This table gives calculated values of density and mean nearest-neighbour distance for 19 crystals of space group P2/m. The calculations were done with vdW-DF-C09 in SIESTA. The mean atomic mass is included for comparison. It follows from the formula rather than from the calculations.

```
crystal        density (g/cm³)  mean nearest-neighbour distance (Å)  mean atomic mass (u)
ScGaCu2O4                  5.3                                1.895                    38
Mg6ZnCdO8                  4.7                                2.124                    28
LuScIn2N4                  8.4                                2.297                    63
YScIn2N4                   6.8                                2.311                    52
SiSeS                      3.9                                2.384                    46
TaPt2SnS8                  6.7                                2.450                    79
ZrHf2SnS8                  5.2                                2.555                    69
BaZrAl4Si4                 3.6                                2.585                    45
HfPtSe4                    8.4                                2.591                   115
TaPt2SnSe8                 8.0                                2.593                   110
ZrPtSe4                    7.4                                2.596                   100
BaZrAl4Si2Ge2              4.2                                2.598                    54
FeNiPd2                   10.4                                2.608                    82
NiPdTe4                    7.9                                2.616                   113
NbInP2I2                   5.5                                2.623                    87
ZrHfSe4                    6.6                                2.672                    98
ScAgBr4                    4.8                                2.677                    79
ZrSnSe4                    5.7                                2.709                    88
TaPt2SnTe8                 8.6                                2.779                   143
```

In most cases, a crystal whose mean nearest-neighbour distance is larger also has a higher mean atomic mass. Compare ScAgBr4 with HfPtSe4. Although ScAgBr4 has the larger mean nearest-neighbour distance of the two (2.677 Å and 2.591 Å), its mean atomic mass of 79 u is lower than the 115 u of HfPtSe4.

Although TaPt2SnSe8 and BaZrAl4Si2Ge2 are almost level in mean nearest-neighbour distance (2.593 Å against 2.598 Å), the mean atomic mass of TaPt2SnSe8 is 110 u and that of BaZrAl4Si2Ge2 is 54 u. Of the crystals in the table, TaPt2SnTe8 has the largest mean nearest-neighbour distance, at 2.779 Å, and ScGaCu2O4 has the smallest, at 1.895 Å. For TaPt2SnS8 2.450 Å, TaPt2SnSe8 2.593 Å, TaPt2SnTe8 2.779 Å, where a single element moves down its group, the mean nearest-neighbour distance rises steadily from one crystal to the next.